### Calculated density and volume per atom for crystals of two elements

Listed below are the density and volume per atom of 16 crystals of two elements, as calculated with PBE in VASP. The mean atomic mass is taken from the formula of each crystal rather than from the calculations.

```
crystal	structure	mean atomic mass (u)	density (g/cm³)	volume per atom (Å³)
Cs2Be	antifluorite	91.61	2.44	62.23
CsCu4	Pm-3m	77.42	3.97	32.40
ZnS7	R3m	36.23	2.24	26.89
Si2Sn	P3m1	58.29	3.83	25.28
In2Au	antifluorite	142.20	9.44	25.02
MgS	Cmmm	28.18	1.91	24.46
CaS	I4/mmm	36.07	2.67	22.47
Zr7Ge	Fm-3m	88.90	6.75	21.87
NaTi	Cmmm	35.43	2.74	21.49
Ga2Cd	cubic Laves	83.95	6.54	21.30
MnAg2	fluorite	90.23	7.38	20.31
Ta2Si	antifluorite	129.99	11.72	18.42
BeAl2	P6/mmm	20.99	2.42	14.40
PtRu2	I4/mmm	132.41	15.28	14.39
Be5Te	P321	28.78	3.96	12.06
SiC	P4_12_12	20.05	3.18	10.46
```

The highest density in the table belongs to PtRu2, with 15.28 g/cm³, and the lowest to MgS, with 1.91 g/cm³. Crystals with a higher mean atomic mass mostly have a higher density as well. Cs2Be and Be5Te go against this tendency. With a mean atomic mass of 91.61 u, Cs2Be is above Be5Te (28.78 u), while the density of Cs2Be, 2.44 g/cm³, is lower than that of Be5Te, 3.96 g/cm³. Although the atoms of Cs2Be are heavier, it is the less dense of the two. The reason is that they take up more room: a volume per atom of 62.23 Å³ against 12.06 Å³ for Be5Te. Density is mean atomic mass over volume per atom, so the extra room more than makes up for the heavier atoms. The tendency also breaks down for ZnS7 and SiC. Although ZnS7 has a higher mean atomic mass than SiC, 36.23 u versus 20.05 u, its density of 2.24 g/cm³ is lower than the 3.18 g/cm³ of SiC. More room per atom makes ZnS7 the less dense of the two. Its volume per atom is 26.89 Å³, while that of SiC is 10.46 Å³, and this more than offsets the heavier atoms of ZnS7.